For 11 crystals that contain niobium, the table gives the volume per atom, density and formation energy. These are calculated values, obtained with LDA in SIESTA. Unlike the other columns, the mean atomic mass is taken from the formula rather than calculated.

| crystal | mean atomic mass (u) | volume per atom (Å³) | density (g/cm³) | formation energy (eV/atom) |
|---|---|---|---|---|
| NbMo (CsCl type) | 94.43 | 16.1 | 9.765 | -0.1311 |
| Nb6AlSb (Pm-3) | 88.27 | 17.3 | 8.487 | -0.2252 |
| TiNbRu2 (P4/mmm) | 85.73 | 14.5 | 9.785 | -0.4834 |
| NbCrSe4 (Cmmm) | 76.80 | 21.3 | 5.985 | -0.4747 |
| TaNbW2S8 (Pmm2) | 74.83 | 17.5 | 7.091 | -1.2125 |
| NbSiSnC (P3m1) | 62.93 | 16.2 | 6.456 | 0.4843 |
| NbMo3SiC3 (Immm) | 55.61 | 11.6 | 7.988 | 0.2449 |
| Nb2MoCN2 (P3m1) | 53.63 | 10.4 | 8.559 | -1.0287 |
| TaNbO5 (C2/m) | 50.55 | 13.5 | 6.223 | -3.2131 |
| KYNb2O6 (I-42m) | 40.98 | 12.1 | 5.616 | -3.1368 |
| Nb2O5 (C2/m) | 37.97 | 13.6 | 4.636 | -2.9337 |

On the whole, a higher density goes with a higher mean atomic mass, but not in every case. The trend does not hold for Nb2MoCN2 and NbCrSe4. With 8.559 g/cm³ against 5.985 g/cm³, Nb2MoCN2 has the higher density, and still its mean atomic mass, at 53.63 u, is lower than that of NbCrSe4, at 76.80 u.

For NbCrSe4 the atoms are heavier than for Nb2MoCN2, but the volume per atom is larger as well, 21.3 Å³ against 10.4 Å³. This extra room is what makes NbCrSe4 the less dense crystal. In this table, TiNbRu2 has the highest density, at 9.785 g/cm³, and Nb2O5 the lowest, at 4.636 g/cm³.

Calculated with LDA, volumes are usually a bit too small. The densities are correspondingly a bit too high. Calculations of this kind do not show whether all of these crystals can be made. Some of them exist only on paper.